Computed maximum zone-centre phonon frequency without LO shift, elastic constant C33 and Poisson's ratio across crystals of space group P4/nmm

Using MACE with MACE-MPA-0+D3(BJ), the maximum zone-centre phonon frequency without LO shift, elastic constant C33 and Poisson's ratio were calculated for 6 crystals of space group P4/nmm, and the table below gives the values.

| crystal | max. phonon at Γ, no LO shift (cm⁻¹) | C33 (GPa) | Poisson's ratio |
|---|---|---|---|
| ZrSiS | 351.5 | 274.78 | 0.22 |
| LuBiS2O | 478.7 | 79.17 | 0.34 |
| YBiS2O | 512.7 | 95.69 | 0.31 |
| Na2ScH4ClO4 | 3514.8 | 40.28 | 0.37 |
| Na2GaH4ClO4 | 3517.3 | 49.56 | 0.30 |
| Na2InH4ClO4 | 3530.5 | 41.82 | 0.34 |

On the whole, a higher Poisson's ratio goes with a lower elastic constant C33 in this table. Against this trend, LuBiS2O has a higher Poisson's ratio than Na2GaH4ClO4 (0.34 and 0.30), but an elastic constant C33 that is higher, 79.17 GPa as opposed to 49.56 GPa. A mean Poisson's ratio of 0.29 is found for the 3 crystals that contain sulfur, compared with 0.34 for the others. The Poisson's ratio spans from 0.22 for ZrSiS up to 0.37 for Na2ScH4ClO4.